**Poisson's ratio and density for a set of crystals that contain tin**

Here we present Poisson's ratio and density for 11 crystals that contain tin, all calculated with r2SCAN in the unnamed code.

```json
[
  {"crystal": "LuAuSn", "structure": "half-Heusler", "Poisson's ratio": 0.2829, "density (g/cm³)": 11.3},
  {"crystal": "FeRu5Sn6", "structure": "C2/m", "Poisson's ratio": 0.3105, "density (g/cm³)": 9.0},
  {"crystal": "Ac2ZnSn", "structure": "Heusler", "Poisson's ratio": 0.3281, "density (g/cm³)": 8.2},
  {"crystal": "Sn5C3", "structure": "P-43m", "Poisson's ratio": 0.2974, "density (g/cm³)": 6.4},
  {"crystal": "SiGe2SnO8", "structure": "Pm", "Poisson's ratio": 0.2626, "density (g/cm³)": 6.1},
  {"crystal": "MgSn2Sb2", "structure": "R-3m", "Poisson's ratio": 0.2614, "density (g/cm³)": 5.9},
  {"crystal": "CsSnF3", "structure": "cubic perovskite", "Poisson's ratio": 0.3351, "density (g/cm³)": 4.8},
  {"crystal": "Al4SiSnO10", "structure": "Amm2", "Poisson's ratio": 0.2937, "density (g/cm³)": 4.3},
  {"crystal": "RbSnI3", "structure": "cubic perovskite", "Poisson's ratio": 0.2963, "density (g/cm³)": 4.1},
  {"crystal": "SiGeSnO6", "structure": "P1", "Poisson's ratio": 0.2480, "density (g/cm³)": 4.1},
  {"crystal": "SnO2", "structure": "I-42d", "Poisson's ratio": 0.3087, "density (g/cm³)": 3.7}
]
```

CsSnF3 shows the highest Poisson's ratio in the table, at 0.3351, while SiGeSnO6 shows the lowest, at 0.2480. We find no clear connection between the Poisson's ratio and the density in this set. FeRu5Sn6 and SnO2 are close in Poisson's ratio (0.3105, 0.3087) yet far apart in density (9.0 g/cm³, 3.7 g/cm³). For the 3 crystals that contain silicon, the Poisson's ratio averages 0.2681. The other crystals average 0.3025.